The table below lists the electron affinity, ionisation energy and minimum direct gap of 9 films with (11-20) faces, as calculated with PBE in GPAW. The crystal structures had been relaxed beforehand with another method, PBEsol.

```
crystal	crystal structure	film	electron affinity (eV)	ionisation energy (eV)	minimum direct gap (eV)
MgSnO3(11-20)	R-3	7.9 Å	5.5	6.802	1.316
CsBrF6(11-20)	R-3	8.0 Å	4.4	8.313	3.975
LiScTe2(11-20)	R3m	6.9 Å	4.1	5.103	1.055
ZnGaPS(11-20)	R3m	7.6 Å	3.7	5.726	2.316
ZnHgS2(11-20)	P3m1	3.9 Å	3.7	6.033	2.376
Al2GaInP4(11-20)	P3m1	3.9 Å	3.6	5.690	2.220
GaInSbAs(11-20)	R3m	4.3 Å	3.5	4.872	1.584
Ga2AsN(11-20)	P3m1	3.6 Å	3.1	5.161	2.075
Si5Sn(11-20)	P3m1	4.0 Å, H-capped	2.8	4.999	2.158
```

Crystals with a larger electron affinity mostly have a higher ionisation energy as well. An exception is LiScTe2(11-20): its electron affinity is larger than that of Al2GaInP4(11-20) (4.1 eV against 3.6 eV), yet its ionisation energy is lower (5.103 eV against 5.690 eV). Of all the crystals listed, MgSnO3(11-20) has the largest electron affinity (5.5 eV) and Si5Sn(11-20) the smallest (2.8 eV).